The table lists the change in volume per atom and substitution energy of 15 point defects in crystals that contain rhodium, as calculated with PBEsol in the unnamed plane-wave code.

```
crystal        crystal structure                                                              defect  change in volume (%)  substitution energy (eV)
LaRh3B                     Pm-3m                                           P-doped, cell of 40 atoms                 1.996                    -0.565
CuRh2Se4                  spinel                                          Bi-doped, cell of 28 atoms                 1.317                     0.767
MnRhSb              half-Heusler                                          In-doped, cell of 24 atoms                 0.615                     1.158
TaAl5Rh4                  P4/mmm                                          Ge-doped, cell of 40 atoms                 0.259                     1.592
RhMo                        R-3m  Pt-doped, −1% biaxial strain in the (0001) plane, cell of 32 atoms                 0.177                    -0.280
RhSn2                     I4/mcm                                          In-doped, cell of 24 atoms                -0.089                     0.123
Al4Ni3Rh                  P4/mmm                                          Co-doped, cell of 32 atoms                -0.214                     0.171
Zr2AlRh4Pb                  R-3m                                          Nb-doped, cell of 32 atoms                -0.367                     1.150
VRh                       P4/mmm                                          Mn-doped, cell of 32 atoms                -0.485                     0.314
Rh                           fcc                                          Ni-doped, cell of 27 atoms                -0.684                     0.282
Ti2Rh                     I4/mmm                                           V-doped, cell of 27 atoms                -0.745                     0.530
AlRh                   CsCl type                                          Co-doped, cell of 32 atoms                -0.773                     1.095
Ti2Al2RhIrRu2               I4mm                                          Co-doped, cell of 32 atoms                -0.798                     0.963
Cr3Rh                      Pm-3n                                          Ni-doped, cell of 32 atoms                -0.984                    -0.051
Zr2Rh                     I4/mcm                                          Ni-doped, cell of 24 atoms                -1.012                     0.592
```

No consistent connection is found here between substitution energy and change in volume per atom. Averaged over the 5 crystals that contain aluminium, the substitution energy is 0.994 eV, compared with 0.287 eV for the rest of the table.

Neutral defects are assumed throughout, and their energies are referred to the pure elements, with which atoms are exchanged.